# Calculated band gap, ionisation energy, mean nearest-neighbour distance and surface energy of films that contain lithium

The table below collects the band gap, ionisation energy, mean nearest-neighbour distance and surface energy of 9 films that contain lithium, all of them calculated with r2SCAN+D3(BJ) in the unnamed code.

| crystal | crystal structure | film | band gap (eV) | ionisation energy (eV) | mean nearest-neighbour distance (Å) | surface energy (J/m²) |
|---|---|---|---|---|---|---|
| Li2VO2F(110) | C2/m | 7.9 Å | 0.6 | 3.195 | 1.90 | 1.49 |
| LiZnP(110) | half-Heusler | 6.1 Å | 1.0 | 4.317 | 2.41 | 0.93 |
| Li9Bi2Sb(001) | Immm | 21.0 Å | 1.0 | 4.044 | 2.77 | 0.75 |
| Li5NCl2(11-20) | R-3m | 9.0 Å | 2.0 | 3.545 | 2.11 | 0.73 |
| LiCuS(11-20) | P6_3/mmc | 3.9 Å | 2.7 | 4.195 | 2.19 | 0.77 |
| LiSbO3(11-20) | R-3 | 10.4 Å | 2.8 | 7.645 | 1.95 | 1.68 |
| LiNbO3(10-11) | R-3 | 8.7 Å | 4.1 | 7.623 | 1.88 | 1.07 |
| LiTaO3(11-20) | R3c | 5.1 Å | 4.5 | 6.605 | 1.86 | 1.41 |
| Li2SnF6(10-10) | P-31m | 17.5 Å | 6.4 | 9.339 | 1.96 | 0.49 |

Among these crystals the band gap is largest for Li2SnF6(10-10), at 6.4 eV, and smallest for Li2VO2F(110), at 0.6 eV. The ionisation energy and the band gap tend to go together: where the ionisation energy is higher, the band gap is mostly larger as well. Compare LiSbO3(11-20) and LiTaO3(11-20). Although the ionisation energy of LiSbO3(11-20) is higher (7.645 eV against 6.605 eV), its band gap (2.8 eV) is smaller than the 4.5 eV of LiTaO3(11-20).